For 16 crystals that contain yttrium, SevenNet-l3i5 calculations in SevenNet yield the elastic constants C33 shown in the table. The mean atomic mass does not come from the calculations. It follows directly from the formula.

```
crystal            C33 (GPa)  mean atomic mass (u)
NaYSi2O6 (P4/mmm)     305.14                    26
Y2Sc2AlN5 (R3m)       363.44                    36
YSc2N3 (I4/mmm)       333.03                    37
LaYAl2O6 (P4/mmm)     320.76                    38
YTaSi2O8 (I-4m2)      453.90                    38
YSc2InN4 (I4/mmm)     310.53                    44
Sr2YNbO6 (P4/mmm)     279.06                    45
LuY2ScO6 (R3)         169.07                    49
YScIn2N4 (I4/mmm)     271.67                    52
YAgO2 (R-3m)          260.03                    57
CaYAsS (P4/mmm)       132.62                    59
Lu2YAlN4 (R3m)        345.92                    65
Y4Sb2S3 (P-6m2)        99.86                    77
YAgTeS (R3m)           58.74                    89
YSbTeSe (R3m)          39.01                   104
Y2ZnPt (P4/mmm)       100.25                   110
```

The elastic constant C33 ranges from 39.01 GPa for YSbTeSe up to 453.90 GPa for YTaSi2O8. In general, where the mean atomic mass is higher, the elastic constant C33 is lower. One exception is Lu2YAlN4 compared with Sr2YNbO6. Its mean atomic mass is higher (65 u against 45 u), while its elastic constant C33 is higher (345.92 GPa against 279.06 GPa). The 3 crystals that contain sulfur have a mean elastic constant C33 of 97.07 GPa, the others 273.22 GPa.